The values in the table below are the band gap, volume per atom, birefringence and static permittivity of 10 crystals that contain lithium, calculated with r2SCAN using the unnamed plane-wave code.

```
crystal    structure  band gap (eV)  volume per atom (Å³)  birefringence, extraordinary less ordinary index  static relative permittivity
LiTaO2      P6_3/mmc          2.133                   9.5                                            -1.156                            14
LiGaSe2        I-42d          2.703                  23.3                                             0.085                             8
LiGaSnS4         I-4          2.750                  23.5                                             0.089                             8
SrLi2SnS4      I-42m          2.980                  22.4                                            -0.027                            10
LiZnPS4          I-4          3.079                  21.4                                             0.018                             7
Li2PtH6        Fm-3m          3.334                   8.3                                             0.000                            12
LiAlSe2        I-42d          3.540                  23.2                                             0.043                             7
LiSbO3           R-3          3.803                  11.3                                            -0.191                            10
Li4BrCl3       Pm-3m          6.847                  17.7                                             0.000                            18
NaLi3F4        Pm-3m          8.947                   9.3                                             0.000                            19
```

No crystal in the table has a birefringence above that of LiGaSnS4, which is 0.089, or below that of LiTaO2, which is -1.156. The birefringence and the volume per atom broadly go together here, so that a higher birefringence usually comes with a larger volume per atom. Li2PtH6 and LiSbO3 go against the trend. With a birefringence of 0.000, Li2PtH6 lies above LiSbO3 at -0.191, while its volume per atom is smaller, at 8.3 Å³ against 11.3 Å³.